The values of density and volume per atom shown here for 7 crystals of three elements come from r2SCAN calculations carried out in VASP. No calculation is needed for the mean atomic mass, which is fixed by the chemical formula.

```
crystal	structure	mean atomic mass (u)	density (g/cm³)	volume per atom (Å³)
Li3PS4	I-42m	23	1.922	19.4
AlSbO3	cubic perovskite	39	6.353	10.3
TaVO5	P2_1/m	45	5.738	12.9
ZrSnO4	Pmmm	46	6.042	12.5
Ge5SnC6	Cm	46	6.078	12.6
Hf3TiMo8	P-4m2	113	10.579	17.7
Pb4SeS3	Pm-3m	125	7.592	27.4
```

Crystals with a higher density mostly show a higher mean atomic mass as well, with some exceptions. Comparing AlSbO3 and ZrSnO4 shows an exception. The density is higher for AlSbO3 (6.353 g/cm³) than for ZrSnO4 (6.042 g/cm³). The mean atomic mass, however, is lower for AlSbO3 (39 u) than for ZrSnO4 (46 u). ZrSnO4 has heavier atoms than AlSbO3 but is less dense. The reason is the volume per atom, which is 12.5 Å³ for ZrSnO4 and 10.3 Å³ for AlSbO3. The density is highest for Hf3TiMo8 and lowest for Li3PS4, at 10.579 g/cm³ and 1.922 g/cm³ respectively.